## Carbon vacancies compared by defect formation energy and outward shift of the neighbours

Calculations with SevenNet-l3i5+D3(BJ) in SevenNet 0.13.0 give the defect formation energy and outward shift of the neighbours shown here. The set holds 8 carbon vacancies.

```json
[
  {"crystal": "Ti2Si3C5", "crystal structure": "R3m", "defect": "C vacancy (site 4 of 5), cell of 39 atoms", "defect formation energy (eV)": 0.7, "mean outward shift of neighbours (Å)": 0.1},
  {"crystal": "ZrSnC2", "crystal structure": "P3m1", "defect": "C vacancy (site 4 of 8), cell of 47 atoms", "defect formation energy (eV)": 1.4, "mean outward shift of neighbours (Å)": 0.0},
  {"crystal": "SiC", "crystal structure": "I-4m2", "defect": "C vacancy, +1% biaxial strain in the (001) plane, cell of 31 atoms", "defect formation energy (eV)": 2.2, "mean outward shift of neighbours (Å)": -0.1},
  {"crystal": "SrC2", "crystal structure": "I4/mmm", "defect": "C vacancy, cell of 23 atoms", "defect formation energy (eV)": 3.0, "mean outward shift of neighbours (Å)": -0.6},
  {"crystal": "Si3SnC4", "crystal structure": "P3m1", "defect": "C vacancy (site 2 of 4), cell of 31 atoms", "defect formation energy (eV)": -0.8, "mean outward shift of neighbours (Å)": -0.1},
  {"crystal": "Si5SnC6", "crystal structure": "P31m", "defect": "C vacancy (site 2 of 3), cell of 35 atoms", "defect formation energy (eV)": 3.4, "mean outward shift of neighbours (Å)": 0.0},
  {"crystal": "HfSiC2", "crystal structure": "Cmc2_1", "defect": "C vacancy (next to 3 Hf and 1 Si), +1.5% biaxial strain in the (10-10) plane, cell of 31 atoms", "defect formation energy (eV)": 0.3, "mean outward shift of neighbours (Å)": -0.1},
  {"crystal": "Si4SnC5", "crystal structure": "I-4", "defect": "C vacancy (next to 3 Si and 1 Sn), cell of 29 atoms", "defect formation energy (eV)": 1.8, "mean outward shift of neighbours (Å)": 0.0}
]
```

Defect formation energy spans from −0.8 eV for the C vacancy in Si3SnC4 to 3.4 eV for the C vacancy in Si5SnC6. So the C vacancy in Si5SnC6 has the highest defect formation energy and the C vacancy in Si3SnC4 the lowest defect formation energy. No clear link between defect formation energy and outward shift of the neighbours appears here. Neutral defects are considered. Atoms are exchanged with the pure elements when the energies are computed.